Calculations with SevenNet-l3i5 in SevenNet 0.13.0 were carried out for 10 point defects in crystals that contain oxygen. The resulting defect formation energy and outward shift of the neighbours are summarized in the table.

| crystal | crystal structure | defect | defect formation energy (eV) | mean outward shift of neighbours (Å) |
|---|---|---|---|---|
| AlGa3O6 | R3 | O vacancy (site 2 of 2), cell of 39 atoms | 5.0 | -0.089 |
| CdO | rock salt | Cd vacancy, cell of 31 atoms | 0.9 | 0.152 |
| IrRuO4 | Cmmm | Ru-on-Ir antisite, −1.5% biaxial strain in the (100) plane, cell of 24 atoms | -0.6 | -0.016 |
| BaSrTa2O6 | P4/mmm | Ta vacancy, cell of 29 atoms | 0.1 | 0.160 |
| NaLiY2O4 | P2_1 | Na-on-Y antisite (site 2 of 2), cell of 32 atoms | 8.3 | 0.137 |
| BaNaCeAsO6 | F-43m | Na-on-Ce antisite, cell of 40 atoms | 9.0 | 0.067 |
| LaYO3 | P3m1 | O vacancy (12-fold site), cell of 29 atoms | 6.5 | -0.007 |
| KPd2O3 | R-3m | Pd vacancy (6-fold site), cell of 23 atoms | 2.8 | 0.173 |
| NaLiNb2O6 | R3 | Nb-on-Na antisite, cell of 40 atoms | 1.8 | -0.183 |
| Al2Ga2GeO8 | C2/m | O vacancy (next to 2 Al and 1 Ge), cell of 38 atoms | 5.1 | 0.060 |

The largest outward shift of the neighbours in the table is found for the Pd vacancy in KPd2O3 (0.173 Å), and the smallest outward shift of the neighbours for the Nb-on-Na antisite in NaLiNb2O6 (-0.183 Å). When the crystals are compared by defect formation energy, no consistent pattern in the outward shift of the neighbours emerges. Nearly matching defect formation energies (5.0 eV and 5.1 eV) are found for the O vacancy in AlGa3O6 and the O vacancy in Al2Ga2GeO8, yet their outward shifts of the neighbours of -0.089 Å and 0.060 Å are clearly distinct.

All defects considered are neutral. Their energies are given for atoms exchanged with the pure elements.